A look at the mean nearest-neighbour distance and longitudinal speed of sound of crystals of three elements

The table below lists the mean nearest-neighbour distance and longitudinal speed of sound of 10 crystals of three elements. I calculated all values with MACE-MPA-0 in MACE.

| crystal | mean nearest-neighbour distance (Å) | longitudinal speed of sound (km/s) |
|---|---|---|
| TiTaO4 (P-42_1m) | 1.99 | 6.48 |
| NbSi3C4 (P3m1) | 1.93 | 8.53 |
| Ni3Ag2Sn2 (Cm) | 2.55 | 3.66 |
| HfCoSi (half-Heusler) | 2.49 | 5.52 |
| Sr4Sb2O (I4/mmm) | 2.86 | 4.05 |
| NbAlRu2 (P4/mmm) | 2.68 | 6.85 |
| ScIn2N3 (P-3m1) | 2.31 | 6.41 |
| MnAl2Re3 (Amm2) | 2.57 | 5.28 |
| MgSb2O6 (P-42_1m) | 1.96 | 6.58 |
| LaInPd (P-62m) | 2.98 | 3.54 |

If I sort the table by longitudinal speed of sound, NbSi3C4 comes out on top at 8.53 km/s and LaInPd at the bottom at 3.54 km/s. The mean nearest-neighbour distance and the longitudinal speed of sound largely move against each other: the larger the one, the lower the other, as a rule. The rule does not hold for NbAlRu2 compared with HfCoSi. Its mean nearest-neighbour distance is larger (2.68 Å versus 2.49 Å), but its longitudinal speed of sound is higher (6.85 km/s versus 5.52 km/s).